Here we look at 6 films that contain magnesium. For each one, the table gives the electron affinity and mean nearest-neighbour distance as calculated with PBE using VASP 6.6.1.

\begin{tabular}{lrrrr}
\hline
crystal & crystal structure & film & electron affinity (eV) & mean nearest-neighbour distance (Å) \\
\hline
MgRuN2(11-20) & R3m & 9.8 Å & 3.7 & 1.908 \\
MgZnO2(11-20) & P3m1 & 6.6 Å & 3.6 & 1.928 \\
Mg2ZnCdO4(11-20) & P3m1 & 6.7 Å & 4.1 & 1.959 \\
MgO(11-20) & P6\_3/mmc & 8.8 Å & 2.3 & 2.002 \\
Mg3ZnO4(11-20) & R-3m & 6.0 Å & 3.4 & 2.009 \\
Mg2Ge(111) & antifluorite & 14.8 Å & 2.8 & 2.746 \\
\hline
\end{tabular}

As a general pattern, the mean nearest-neighbour distance tends to be smaller where the electron affinity is larger. Some crystals may not follow it. Not every pair follows it. Compare Mg2ZnCdO4(11-20) and MgRuN2(11-20): the electron affinity of Mg2ZnCdO4(11-20) is 4.1 eV, that of MgRuN2(11-20) is 3.7 eV, but for the mean nearest-neighbour distance we find 1.959 Å for Mg2ZnCdO4(11-20) and 1.908 Å for MgRuN2(11-20), so the mean nearest-neighbour distance of Mg2ZnCdO4(11-20) is larger. Among these crystals, Mg2Ge(111) has the largest mean nearest-neighbour distance (2.746 Å). The smallest value, 1.908 Å, is found for MgRuN2(11-20).